Below are electron affinity, ionisation energy and band gap for 13 films with (11-20) faces. All numbers come from our own PBE calculations in SIESTA. We take structures that were relaxed beforehand with PBEsol, not with the method of these calculations.

| crystal | crystal structure | film | electron affinity (eV) | ionisation energy (eV) | band gap (eV) |
|---|---|---|---|---|---|
| Sc2O3(11-20) | R-3 | 8.1 Å | 2.53 | 6.20 | 3.67 |
| ZnSiN2(11-20) | R3m | 7.7 Å | 4.19 | 5.45 | 1.27 |
| InAuSe2(11-20) | R3m | 8.6 Å | 4.18 | 5.29 | 1.11 |
| AlInAs2(11-20) | R3m | 4.2 Å | 3.44 | 5.25 | 1.81 |
| GaInN2(11-20) | R3m | 10.1 Å | 4.40 | 5.16 | 0.75 |
| MgHgO2(11-20) | P3m1 | 5.1 Å | 3.58 | 5.15 | 1.58 |
| LaAlH6(11-20) | R-3m | 9.7 Å | 3.05 | 5.14 | 2.09 |
| Cd4As2S(11-20) | P3m1 | 8.9 Å | 4.08 | 5.06 | 0.98 |
| CdHg2Te3(11-20) | P3m1 | 9.2 Å | 3.89 | 5.03 | 1.14 |
| In2AsP(11-20) | R3m | 8.5 Å | 3.75 | 5.00 | 1.25 |
| GaSb(11-20) | wurtzite | 6.5 Å | 4.25 | 4.79 | 0.54 |
| Si2Sn(11-20) | P3m1 | 8.2 Å, H-capped | 3.35 | 4.59 | 1.24 |
| YZnPO(11-20) | R-3m | 5.8 Å | 2.78 | 4.04 | 1.26 |

The electron affinity and the band gap tend to move in opposite directions: a larger electron affinity usually comes with a smaller band gap. Compare ZnSiN2(11-20) with CdHg2Te3(11-20): the electron affinity of ZnSiN2(11-20) is larger (4.19 eV against 3.89 eV), and still its band gap is larger, at 1.27 eV against 1.14 eV.